Calculated band gap, lattice parameter a and density for crystals with the zinc-blende structure

This table holds the band gap, lattice parameter a and density of 18 crystals with the zinc-blende structure, calculated with r2SCAN in VASP 6.6.1.

\begin{tabular}{lrrr}
\hline
crystal & band gap (eV) & a (Å) & density (g/cm³) \\
\hline
LiCl & 6.715 & 5.464 & 1.726 \\
AlP & 1.923 & 5.472 & 2.349 \\
LiBr & 5.726 & 5.831 & 2.909 \\
BP & 1.438 & 4.532 & 2.982 \\
GaP & 1.860 & 5.452 & 4.127 \\
AlSb & 1.490 & 6.184 & 4.178 \\
AgCl & 1.596 & 5.982 & 4.447 \\
TiSb & 0.000 & 6.242 & 4.632 \\
InP & 1.038 & 5.905 & 4.703 \\
CuF & 0.000 & 4.786 & 5.002 \\
SnSb & 0.000 & 6.834 & 5.005 \\
GaAs & 0.935 & 5.668 & 5.277 \\
MnN & 0.281 & 4.231 & 6.045 \\
CuTe & 0.000 & 5.840 & 6.374 \\
InBi & 0.000 & 6.756 & 6.975 \\
PdO & 0.000 & 4.832 & 7.208 \\
AuI & 0.000 & 6.455 & 8.000 \\
WN & 0.000 & 4.647 & 13.094 \\
\hline
\end{tabular}

- As a rule in this table, a higher density goes together with a smaller band gap.
- An exception is MnN: its density is higher than that of TiSb (6.045 g/cm³ against 4.632 g/cm³), yet its band gap is larger (0.281 eV against 0.000 eV).
- I find no consistent direction in band gap when one element moves down its group: BP 1.438 eV, AlP 1.923 eV, GaP 1.860 eV, InP 1.038 eV.